We calculated the densities of 12 crystals with the rock-salt structure that contain tungsten with PBE, using VASP, and list them in the following table. The mean atomic mass is taken from the formulas. It is not an output of the calculations.

| crystal | mean atomic mass (u) | density (g/cm³) |
|---|---|---|
| AuW | 190 | 16.4 |
| TaW | 182 | 15.6 |
| HgW | 192 | 15.3 |
| WPb | 196 | 14.2 |
| CoW | 121 | 13.9 |
| AgW | 146 | 12.7 |
| GaW | 127 | 12.4 |
| WSn | 151 | 11.8 |
| TbW | 171 | 11.6 |
| WSi | 106 | 11.1 |
| MgW | 104 | 9.2 |
| YW | 136 | 9.2 |

In most cases, the higher the mean atomic mass, the higher the density. Compared with CoW, TbW has a higher mean atomic mass (171 u versus 121 u) and yet a lower density (11.6 g/cm³ versus 13.9 g/cm³). Although the atoms of TbW are heavier, its density is below that of CoW. Its volume per atom of 24.6 Å³, compared with 14.5 Å³ for CoW, accounts for this. Volumes from PBE tend to be slightly above measured values, which makes the densities slightly too low.